Calculation setup: PBEsol, code unnamed. The table gives electron mean free path at 300 K and transverse speed of sound for 8 crystals of three elements.

```
crystal,electron mean free path at 300 K (nm),transverse speed of sound (km/s)
La2AlSi (Amm2),2.6,2.1
HfTiN (Pmn2_1),5.1,3.4
TiAl2Ag (P-6m2),8.3,3.5
HfMoSi4 (P4/mmm),9.7,4.3
NbAlRh2 (P4/mmm),10.6,3.5
NbMoSi4 (C2/m),11.3,5.1
Ta2VN3 (P-6),18.6,3.9
MoSiGe (I4mm),31.3,4.7
```

In most cases, the crystal with the higher transverse speed of sound also has the longer electron mean free path at 300 K. HfMoSi4 and NbAlRh2 do not fit the tendency. The transverse speed of sound of HfMoSi4 is higher (4.3 km/s against 3.5 km/s), while its electron mean free path at 300 K is shorter (9.7 nm against 10.6 nm). 3 of the crystals contain molybdenum. Their mean transverse speed of sound is 4.7 km/s, compared with 3.3 km/s for the rest.